Ionisation energy and band gap of films that contain aluminium

Below are calculated ionisation energy and band gap for 11 films that contain aluminium. Method: PBEsol, program: GPAW 26.7.0.

| crystal | crystal structure | film | ionisation energy (eV) | band gap (eV) |
|---|---|---|---|---|
| BaAlSiH(11-20) | P3m1 | 8.6 Å | 3.75 | 0.50 |
| Al2CS(11-20) | P3m1 | 8.6 Å | 4.76 | 1.33 |
| AlIn2Sb2N(11-20) | P3m1 | 8.3 Å | 4.78 | 0.24 |
| AlIn2Sb2As(11-20) | P3m1 | 6.6 Å | 4.87 | 0.20 |
| Al6SbAsP4(010) | Cm | 11.9 Å | 5.11 | 0.56 |
| Al5AsP4(100) | I-4 | 17.4 Å | 5.18 | 0.48 |
| AlIn2AsP2(11-20) | P3m1 | 8.2 Å | 5.29 | 1.21 |
| Al2SbAs(11-20) | R3m | 4.2 Å | 5.41 | 1.63 |
| Al4Sb2AsP(010) | Cm | 4.1 Å | 5.43 | 1.61 |
| AlAs(11-20) | wurtzite | 8.1 Å | 5.54 | 1.62 |
| LiAlS2(11-20) | P3m1 | 5.6 Å | 6.33 | 2.85 |

Crystals with a larger band gap mostly have a higher ionisation energy as well, though not in every case. Compare Al2CS(11-20) and Al5AsP4(100): Al2CS(11-20) has a band gap of 1.33 eV and Al5AsP4(100) one of 0.48 eV, so Al2CS(11-20) has the larger band gap. Its ionisation energy is lower, though: 4.76 eV for Al2CS(11-20), 5.18 eV for Al5AsP4(100).